The elastic constant C11 and density of 11 crystals of space group R3m were obtained from PET-OMat-S calculations run in UPET, and the results are tabulated here. Unlike the other columns, the mean atomic mass followed directly from the chemical formula.

\begin{tabular}{lrrr}
\hline
crystal & C11 (GPa) & mean atomic mass (u) & density (g/cm³) \\
\hline
HfWCN & 491.07 & 97.1 & 14.4 \\
HfTiNb2C4 & 477.09 & 57.5 & 8.4 \\
Hf3V2CN4 & 410.90 & 70.5 & 10.9 \\
TiTaC & 314.55 & 80.3 & 9.8 \\
GaIn4N5 & 217.94 & 59.9 & 6.5 \\
GeSnN2 & 204.01 & 54.8 & 5.1 \\
CoPdRu2Si8 & 193.38 & 49.3 & 5.5 \\
Ga2In2AsN3 & 156.04 & 60.8 & 6.1 \\
Al2BiP & 89.66 & 73.5 & 4.6 \\
YAlAsP & 77.28 & 55.4 & 3.4 \\
CdSnTe3 & 58.90 & 122.8 & 6.6 \\
\hline
\end{tabular}

The calculated elastic constant C11 was highest for HfWCN (491.07 GPa) and lowest for CdSnTe3 (58.90 GPa). Where the density was higher, the elastic constant C11 was usually higher too. One counterexample was CdSnTe3, whose density of 6.6 g/cm³ was higher than that of GeSnN2, at 5.1 g/cm³. Its elastic constant C11, 58.90 GPa, was nevertheless lower than the 204.01 GPa found for GeSnN2. A mean elastic constant C11 of 459.69 GPa was found for the 3 crystals that contain hafnium, compared with 163.97 GPa for the remaining ones.